**The maximum gap near the Fermi level, distance to the site's neighbours and change in volume per atom of point defects in crystals that contain magnesium**

For 9 point defects in crystals that contain magnesium, we calculated the maximum gap near the Fermi level, distance to the site's neighbours and change in volume per atom with r2SCAN+D4 in the unnamed plane-wave code, and the results are listed in the table.

```
crystal,crystal structure,defect,max. gap near the Fermi level (eV),mean distance to neighbours (Å),change in volume (%)
Mg2Si,antifluorite,"Ag-doped, cell of 48 atoms",0.5,2.76,-0.42
MgSiP2,I-42d,"Sb-doped, cell of 64 atoms",1.6,2.53,1.24
MgZn6Te7,R3m,"Al-doped, cell of 42 atoms",1.7,2.68,1.03
MgZn4Te2Se3,Cm,11.1% As,1.8,2.39,-0.23
MgZnCd2S4,Pm,12.5% Cl,1.8,2.63,1.94
MgZnH4O4,C2/m,"Sb-doped, cell of 40 atoms",1.9,2.36,7.52
MgS,rock salt,6.25% As,2.8,2.65,1.30
Mg2ZnO3,P-3m1,"In-doped, cell of 24 atoms",2.9,2.21,5.86
Mg2BiAsO6,Cmcm,"S-doped, cell of 40 atoms",3.3,2.48,3.39
```

The largest distance to the site's neighbours in the table belongs to Ag-doped Mg2Si, at 2.76 Å, and the smallest to In-doped Mg2ZnO3, at 2.21 Å. A larger distance to the site's neighbours usually goes with a smaller change in volume per atom in this table. This is a tendency, and it has exceptions. MgZnCd2S4 with 12.5% Cl and MgZn4Te2Se3 with 11.1% As run against this: MgZnCd2S4 with 12.5% Cl has the larger distance to the site's neighbours (2.63 Å against 2.39 Å), yet its change in volume per atom is larger (1.94 % against -0.23 %). The mean distance to the site's neighbours is 2.35 Å for the 3 crystals that contain oxygen and 2.61 Å for all the others.